## Calculated electron affinity, ionisation energy and energy above the bulk of sheets that contain sulfur

Listed below are 17 sheets that contain sulfur together with their electron affinity, ionisation energy and energy above the bulk, as calculated with PBE+D3(BJ) in GPAW.

| crystal | form | electron affinity (eV) | ionisation energy (eV) | energy above the bulk (J/m²) |
|---|---|---|---|---|
| MoS2 | 5 layers | 4.386 | 5.2 | 0.55 |
| In4Se3S | 2 layers | 4.628 | 5.8 | 0.30 |
| Li3AlGa2S6 | 2 layers | 4.497 | 6.8 | 0.36 |
| Pt3Se4S2 | single layer | 4.393 | 5.8 | 0.63 |
| As4Se3S3 | single layer | 4.410 | 5.3 | 0.45 |
| GeS2 | 3 layers | 4.460 | 5.6 | 0.32 |
| HfS2 | 5 layers | 5.244 | 6.2 | 0.42 |
| In4Te2SeS | 2 layers | 4.332 | 5.3 | 0.33 |
| Ga2In2TeS3 | single layer | 4.274 | 5.4 | 0.26 |
| ZrSnS4 | 4 layers | 6.394 | 6.5 | 0.37 |
| NbS2Cl2 | 2 layers | 4.046 | 5.5 | 0.29 |
| Sb6Te8S | 2 layers | 4.324 | 4.8 | 0.44 |
| PtSn2Se4S2 | single layer | 4.681 | 5.7 | 0.39 |
| ZrHfS4 | 4 layers | 5.362 | 6.3 | 0.42 |
| Al2SeS | 2 layers | 4.057 | 5.8 | 0.28 |
| W2MoS6 | single layer | 3.956 | 5.8 | 0.54 |
| WMo2Se4S2 | single layer | 3.774 | 5.4 | 0.55 |

No clear connection between the ionisation energy and the energy above the bulk emerges from these data. If we separate out the 3 crystals that contain molybdenum, their mean energy above the bulk comes to 0.55 J/m², while the rest average 0.38 J/m².